## Crystals of the NiAs type compared by Debye temperature and Fermi velocity

We report here the Debye temperature and Fermi velocity of 7 crystals of the NiAs type. Each value comes from an LDA calculation run in SIESTA 5.4.2.

| crystal | elastic Debye temperature (K) | mean Fermi velocity (×10⁵ m/s) |
|---|---|---|
| InTe | 205.2 | 8.5 |
| SnSe | 208.6 | 6.5 |
| SnS | 247.9 | 6.7 |
| PdTe | 207.2 | 6.0 |
| NbS | 543.5 | 5.3 |
| WN | 433.0 | 4.6 |
| AuSn | 171.9 | 11.7 |

The Fermi velocity ranges from 4.6 ×10⁵ m/s for WN to 11.7 ×10⁵ m/s for AuSn. When the crystals are compared pairwise, the one with the higher Debye temperature mostly has the lower Fermi velocity.

An exception is found in SnS and PdTe. The Debye temperature is 247.9 K for SnS and 207.2 K for PdTe, so SnS has the higher Debye temperature, while its Fermi velocity, 6.7 ×10⁵ m/s, is higher than that of PdTe, 6.0 ×10⁵ m/s. Crystals that contain tin, of which there are 3, show a mean Fermi velocity of 8.3 ×10⁵ m/s, while the other crystals average 6.1 ×10⁵ m/s.